The following table gathers calculated density of states near the Fermi level and formation energy for 12 crystals of three elements. The calculations were performed in VASP at the rSCAN level. The mean atomic mass depends only on the formula and is therefore not a calculated quantity.

| crystal | mean atomic mass (u) | DOS within 0.2 eV of the Fermi level (states/eV per atom) | formation energy (eV/atom) |
|---|---|---|---|
| Ti2TaN3 (R32) | 53.1 | 0.74 | −1.5181 |
| HfCo2Si2 (I4/mmm) | 70.5 | 0.44 | −0.7202 |
| HfIn3N4 (Pm-3m) | 72.4 | 0.27 | −0.3034 |
| Ni2CuSn (Heusler) | 74.9 | 0.51 | −0.1229 |
| WMoN2 (P6_3/mmc) | 77.0 | 0.33 | −0.4156 |
| NbCo2Rh (P4/mmm) | 78.4 | 0.73 | −0.1837 |
| BaZn2As2 (I4/mmm) | 83.6 | 0.02 | −0.7974 |
| VPtSi (half-Heusler) | 91.4 | 0.67 | −0.5359 |
| SiGe2Pb (P-4m2) | 95.1 | 0.06 | 0.2208 |
| TaNbNi2 (P4/mmm) | 97.8 | 0.95 | −0.1310 |
| Ni2AuSn (Heusler) | 108.3 | 0.50 | −0.0879 |
| NiHgPb4 (I422) | 181.3 | 0.47 | 0.1279 |

Within this table, the density of states near the Fermi level and the formation energy show no clear relation to one another. The density of states near the Fermi level ranges from 0.02 states/eV per atom for BaZn2As2 to 0.95 states/eV per atom for TaNbNi2. Although the density of states near the Fermi level of Ti2TaN3, 0.74 states/eV per atom, is close to that of NbCo2Rh, 0.73 states/eV per atom, their formation energies differ markedly, at −1.5181 eV/atom and −0.1837 eV/atom.